### Crystals of space group R3m compared by mean nearest-neighbour distance, maximum zone-centre phonon frequency without LO shift and elastic constant C12

None of the values in this table are measured. The mean nearest-neighbour distance, maximum zone-centre phonon frequency without LO shift and elastic constant C12 of these 12 crystals of space group R3m come from PET-OMat-S calculations carried out in UPET 0.3.1. Unlike the other columns, the mean atomic mass needs no calculation, since the formula alone fixes it.

| crystal | mean nearest-neighbour distance (Å) | max. phonon at Γ, no LO shift (cm⁻¹) | mean atomic mass (u) | C12 (GPa) |
|---|---|---|---|---|
| Si6SnC7 | 1.91 | 898.7 | 26.52 | 85.5 |
| LuFeCoO4 | 2.02 | 638.6 | 50.53 | 121.9 |
| Hf2Nb2N3 | 2.23 | 567.1 | 83.54 | 136.1 |
| AlGa4Sb3N2 | 2.27 | 551.6 | 69.92 | 51.6 |
| Si2Sn3 | 2.62 | 432.1 | 82.46 | 27.4 |
| Si2Ge7Sn | 2.48 | 379.6 | 68.33 | 29.6 |
| Mg5Hg2TeS6 | 2.51 | 363.4 | 60.19 | 37.6 |
| TiAl3Ni3Mo | 2.49 | 328.1 | 50.11 | 137.4 |
| In5Sb2As2P | 2.69 | 279.5 | 99.84 | 28.6 |
| Al2Ga2PdGe | 2.56 | 276.2 | 62.08 | 70.8 |
| Ga4InAs5 | 2.51 | 255.2 | 76.83 | 33.0 |
| GeSnSeS | 2.72 | 222.8 | 75.59 | 21.5 |

As a rule, the crystals with a higher maximum zone-centre phonon frequency without LO shift have a smaller mean nearest-neighbour distance, though the rule is not strict. The tendency does not hold everywhere. Take Si2Sn3 and TiAl3Ni3Mo: Si2Sn3 has the higher maximum zone-centre phonon frequency without LO shift, 432.1 cm⁻¹ against 328.1 cm⁻¹, but its mean nearest-neighbour distance of 2.62 Å is larger than the 2.49 Å of TiAl3Ni3Mo. If we sort the table by maximum zone-centre phonon frequency without LO shift, Si6SnC7 comes out on top with 898.7 cm⁻¹ and GeSnSeS at the bottom with 222.8 cm⁻¹.